## Crystals of space group Cm that contain germanium: band gaps

The rows hold 18 crystals of space group Cm that contain germanium. Their band gaps are calculated values, obtained with PBE in Quantum ESPRESSO 7.5. Before these calculations, each structure was relaxed with PBEsol. The mean atomic mass was not computed. It is read off the chemical formula.

```json
[
  {"crystal": "Ge3Sn2Se2S3", "band gap (eV)": 0.234, "mean atomic mass (u)": 70.94},
  {"crystal": "SiGe3Sn2N8", "band gap (eV)": 1.183, "mean atomic mass (u)": 42.53},
  {"crystal": "Si2Ge3Sn3", "band gap (eV)": 0.000, "mean atomic mass (u)": 78.77},
  {"crystal": "Ge2Pb3C", "band gap (eV)": 0.000, "mean atomic mass (u)": 129.81},
  {"crystal": "MgGeO3", "band gap (eV)": 0.389, "mean atomic mass (u)": 28.99},
  {"crystal": "Pt8Si5Ge3", "band gap (eV)": 0.000, "mean atomic mass (u)": 119.93},
  {"crystal": "Ge2Bi2Te4Se", "band gap (eV)": 0.268, "mean atomic mass (u)": 128.07},
  {"crystal": "Ge2Sb2Te5", "band gap (eV)": 0.000, "mean atomic mass (u)": 114.09},
  {"crystal": "Si7Ge", "band gap (eV)": 0.553, "mean atomic mass (u)": 33.65},
  {"crystal": "Ge3Sn2Te2Se2S", "band gap (eV)": 0.213, "mean atomic mass (u)": 90.05},
  {"crystal": "Ge2Sb2Te3Se2", "band gap (eV)": 0.000, "mean atomic mass (u)": 103.28},
  {"crystal": "Si3Ge2C", "band gap (eV)": 0.000, "mean atomic mass (u)": 40.25},
  {"crystal": "Si5Ge3", "band gap (eV)": 0.539, "mean atomic mass (u)": 44.79},
  {"crystal": "Y2SiGeO7", "band gap (eV)": 4.617, "mean atomic mass (u)": 35.50},
  {"crystal": "Al2SiGeO7", "band gap (eV)": 3.595, "mean atomic mass (u)": 24.24},
  {"crystal": "Ge2SeS", "band gap (eV)": 0.262, "mean atomic mass (u)": 64.07},
  {"crystal": "Ti3GeO8", "band gap (eV)": 2.460, "mean atomic mass (u)": 28.69},
  {"crystal": "Ni8Si5Ge3", "band gap (eV)": 0.000, "mean atomic mass (u)": 51.74}
]
```

MgGeO3 and Ti3GeO8 match in mean atomic mass (28.99 u, 28.69 u) but not in band gap (0.389 eV, 2.460 eV). Mean atomic mass and band gap run in opposite directions, as a rule. A higher mean atomic mass mostly comes with a smaller band gap.

Ge2Bi2Te4Se breaks the tendency. With 128.07 u, its mean atomic mass is higher than the 40.25 u of Si3Ge2C. Its band gap of 0.268 eV is larger than the 0.000 eV of Si3Ge2C. Ge3Sn2Te2Se2S and Ni8Si5Ge3 are another exception. Ge3Sn2Te2Se2S has the higher mean atomic mass, 90.05 u against 51.74 u. Yet its band gap is larger, 0.213 eV against 0.000 eV. Averaged over the 4 crystals that contain oxygen, the band gap is 2.765 eV. Over all other crystals it is 0.232 eV. Some of these crystals exist only on paper. Calculations of this kind do not show which ones can be made.